# Table of Poisson's ratio and elastic constant C44 for crystals of space group P4/mmm

For 19 crystals of space group P4/mmm, the table gives the Poisson's ratio and elastic constant C44 as we calculate them with MACE-MPA-0, using MACE. We take the mean atomic mass from the formula, not from the calculations.

\begin{tabular}{lrrr}
\hline
crystal & Poisson's ratio & C44 (GPa) & mean atomic mass (u) \\
\hline
Al4CoRh & 0.28 & 57.4 & 44.96 \\
CoNi6Sn & 0.30 & 111.1 & 66.23 \\
Sr3Ru2SnO9 & 0.31 & 68.2 & 48.51 \\
HfCrN2 & 0.31 & 70.9 & 64.62 \\
In2CO & 0.32 & 77.0 & 64.41 \\
BaSr2Ge3O9 & 0.22 & 142.9 & 44.96 \\
TiTaCo2 & 0.45 & 48.0 & 86.67 \\
Ba2ScBiO6 & 0.24 & 57.8 & 62.46 \\
FePdPt2 & 0.32 & 114.3 & 138.11 \\
TiPbSO2 & 0.27 & 35.6 & 63.83 \\
Al2CuIr & 0.33 & 98.6 & 77.43 \\
Sr2HfTiO6 & 0.25 & 92.0 & 49.76 \\
FeNi2Pd & 0.29 & 123.5 & 69.91 \\
NbAl5Co4 & 0.27 & 137.4 & 46.35 \\
Cs2GaAuI6 & 0.30 & 7.4 & 129.39 \\
ScAlBi2O6 & 0.27 & 84.1 & 58.59 \\
Ba3Zr2HfO9 & 0.26 & 80.5 & 61.13 \\
BaSrBiSb5 & 0.40 & 10.3 & 130.34 \\
TiAlPt2 & 0.33 & 108.8 & 116.25 \\
\hline
\end{tabular}

Crystals with a higher mean atomic mass mostly have a higher Poisson's ratio as well. Ba2ScBiO6 and Al4CoRh go against this tendency: Ba2ScBiO6 has the higher mean atomic mass (62.46 u against 44.96 u), yet its Poisson's ratio is lower, 0.24 against 0.28. The comparison of TiPbSO2 with Sr3Ru2SnO9 gives a further exception. Although TiPbSO2 has the higher mean atomic mass, with 63.83 u against 48.51 u, its Poisson's ratio (0.27) is lower than the value for Sr3Ru2SnO9 (0.31). We find nearly the same mean atomic mass for Cs2GaAuI6 and BaSrBiSb5, 129.39 u and 130.34 u, while their values of Poisson's ratio, 0.30 and 0.40, differ clearly. The mean Poisson's ratio comes to 0.27 for the 8 crystals that contain oxygen and to 0.33 for the others. BaSr2Ge3O9 gives the lowest Poisson's ratio we find in this table, 0.22, while TiTaCo2 gives the highest Poisson's ratio, 0.45.